Minimum direct gaps of crystals of space group I4mm

Calculations with SCAN in VASP gave the minimum direct gaps of 11 crystals of space group I4mm. The table below shows the results. The crystal structures had been relaxed with PBEsol before these calculations. The mean atomic mass was not computed in the calculations. It is derived from the formula.

```
crystal,mean atomic mass (u),minimum direct gap (eV)
W3MoO12,52,0.605
TiWO5,45,0.992
ZrMoO5,38,1.205
ScAlGaN3,31,1.228
ZrWO5,51,1.719
TaSbO5,55,2.384
BaBiBrO2,92,2.670
ZrSnPb2O6,72,2.993
ZrTiPb2O6,65,3.034
TiSnPb2O6,68,3.044
HfSnPb2O6,81,3.050
```

The minimum direct gap ranges from 0.605 eV for W3MoO12 to 3.050 eV for HfSnPb2O6. Most crystals with a larger minimum direct gap also show a higher mean atomic mass.

ScAlGaN3 and W3MoO12 are an exception. ScAlGaN3 has the larger minimum direct gap (1.228 eV against 0.605 eV). Yet its mean atomic mass is lower, at 31 u against 52 u. Averaged over the 4 crystals that contain lead, the minimum direct gap is 3.030 eV. Averaged over the others, it is 1.543 eV. The minimum direct gap neither rises nor falls steadily along the series TiSnPb2O6 3.044 eV, ZrSnPb2O6 2.993 eV, HfSnPb2O6 3.050 eV.